This table contains 12 crystals that contain copper. Their elastic constant C12, Young's modulus and effective electron mass were not taken from experiment but calculated with PBE in the unnamed plane-wave code.

```
crystal             C12 (GPa)  Young's modulus (GPa)  electron mass (mₑ)
Na3CuI4 (P-43m)         12.93                    8.8               0.309
CuInS2 (P6_3/mmc)       32.15                   39.9               0.203
LiIn2CuS4 (I-4)         40.26                   55.2               0.153
GaCd2CuS4 (I-42m)       50.89                   63.3               0.101
ZrZnCu2S4 (I-4)         61.75                   52.1               0.642
LuInCu2O4 (P-3m1)       64.42                  100.2               0.472
LaZr2CuO6 (P4/mmm)      64.71                  126.8               0.407
ScGaCu2O4 (P-3m1)       74.16                  133.6               0.466
ScAlCu2O4 (P-3m1)       75.03                  148.9               0.592
AlInCu2O4 (P-3m1)       81.28                  126.5               0.523
Cu4SO (P-43m)           81.64                   12.8               0.589
Hf2AlCuO6 (R3)         173.50                  167.8               0.500
```

The effective electron mass ranges from 0.101 mₑ for GaCd2CuS4 to 0.642 mₑ for ZrZnCu2S4. For most crystals in the table, a larger effective electron mass is accompanied by a higher elastic constant C12. One deviation is found for ZrZnCu2S4 and Hf2AlCuO6. The effective electron mass is 0.642 mₑ for ZrZnCu2S4 and 0.500 mₑ for Hf2AlCuO6, while the elastic constant C12 is 61.75 GPa and 173.50 GPa, so the elastic constant C12 of ZrZnCu2S4 is lower despite its larger effective electron mass. Another exception is given by Na3CuI4 and GaCd2CuS4. Although the effective electron mass of Na3CuI4 is larger than that of GaCd2CuS4 (0.309 mₑ against 0.101 mₑ), the elastic constant C12 of Na3CuI4 is lower (12.93 GPa against 50.89 GPa). The 7 crystals that contain oxygen have a mean effective electron mass of 0.507 mₑ, the remaining ones a mean of 0.282 mₑ.